**Crystals that contain antimony: calculated mean nearest-neighbour distance and density**

For 17 crystals that contain antimony, we calculated the mean nearest-neighbour distance and density with MACE-MPA-0+D3(BJ), using MACE 0.3.16. The results are given below. The column of mean atomic mass is determined by the formula, not by the calculations.

| crystal | mean nearest-neighbour distance (Å) | density (g/cm³) | mean atomic mass (u) |
|---|---|---|---|
| BiSb3Te6 (R3m) | 3.0509 | 6.93 | 134.0 |
| LiInBi7SbTe14 (Pm) | 3.0389 | 7.48 | 145.5 |
| SbI3 (R-3) | 3.0055 | 5.26 | 125.6 |
| Bi3Sb5 (R3m) | 2.9546 | 8.06 | 154.5 |
| InSb3Te5Se (Cm) | 2.8413 | 6.44 | 119.7 |
| InAlSb2 (F-43m) | 2.7037 | 5.05 | 96.3 |
| Sb4Te3S3 (P2_1/m) | 2.6949 | 5.57 | 96.6 |
| Al5InSb6 (P3m1) | 2.6671 | 4.55 | 81.7 |
| Sb4Se5S (Pmn2_1) | 2.6530 | 5.62 | 91.4 |
| GaIn4Sb3As2 (Cm) | 2.6381 | 5.60 | 104.4 |
| MgSiSb2 (Pna2_1) | 2.6330 | 4.11 | 74.0 |
| Ga2In2Sb3As (Pmm2) | 2.6260 | 5.58 | 101.2 |
| Al2In2Sb3As (Pmm2) | 2.6180 | 5.02 | 90.5 |
| Sb2S3 (C2/m) | 2.5116 | 4.63 | 67.9 |
| AlIn3SbP3 (Cm) | 2.5087 | 4.65 | 73.3 |
| Al6SbAs3P2 (Cm) | 2.4104 | 3.49 | 47.5 |
| YSb2BrO4 (P4/mmm) | 2.3446 | 6.23 | 59.5 |

Crystals with a higher mean atomic mass tend to have a higher density as well. The trend does not hold for InAlSb2 and YSb2BrO4. Although the mean atomic mass of InAlSb2 is higher (96.3 u compared with 59.5 u), its density is lower, at 5.05 g/cm³ against 6.23 g/cm³.

Although the atoms of InAlSb2 are heavier on average, its volume per atom of 31.6 Å³, compared with 15.9 Å³ for YSb2BrO4, gives it the lower density. For the 3 crystals that contain bismuth, the mean density is 7.49 g/cm³. The remaining crystals average 5.13 g/cm³. The highest density in the set belongs to Bi3Sb5, at 8.06 g/cm³, while Al6SbAs3P2 has the lowest density, at 3.49 g/cm³.